Computed mean nearest-neighbour distance, formation energy and density of states near the Fermi level for selected crystals of two elements

The table below listed the mean nearest-neighbour distance, formation energy and density of states near the Fermi level of 10 crystals of two elements, all calculated with PBE+D4 in CP2K.

| crystal | structure | mean nearest-neighbour distance (Å) | formation energy (eV/atom) | DOS within 0.2 eV of the Fermi level (states/eV per atom) |
|---|---|---|---|---|
| SiC | rock salt | 2.01 | 0.40 | 0.13 |
| ZnHg3 | I4/mmm | 3.13 | 0.10 | 0.32 |
| Li2Zn | R3m | 2.80 | -0.02 | 0.38 |
| BiTe3 | R3m | 3.18 | 0.02 | 0.66 |
| ZnHg3 | Fm-3m | 3.09 | 0.11 | 0.27 |
| CuS | P4_2/mmc | 2.29 | -0.21 | 0.38 |
| ZnHg3 | Cu3Au type | 3.14 | 0.10 | 0.34 |
| LaH2 | rutile | 2.28 | -0.49 | 0.47 |
| SiC | Cm | 1.79 | 0.58 | 0.15 |
| In2Te3 | R-3m | 2.96 | -0.28 | 0.27 |

On the whole, the density of states near the Fermi level was lower where the formation energy was higher. This did not hold for BiTe3 and In2Te3. Although the formation energy was higher for BiTe3 (0.02 eV/atom) than for In2Te3 (-0.28 eV/atom), the density of states near the Fermi level of BiTe3 (0.66 states/eV per atom) was higher than that of In2Te3 (0.27 states/eV per atom). Of all entries, BiTe3 had the highest density of states near the Fermi level (0.66 states/eV per atom) and SiC (rock salt) the lowest density of states near the Fermi level (0.13 states/eV per atom).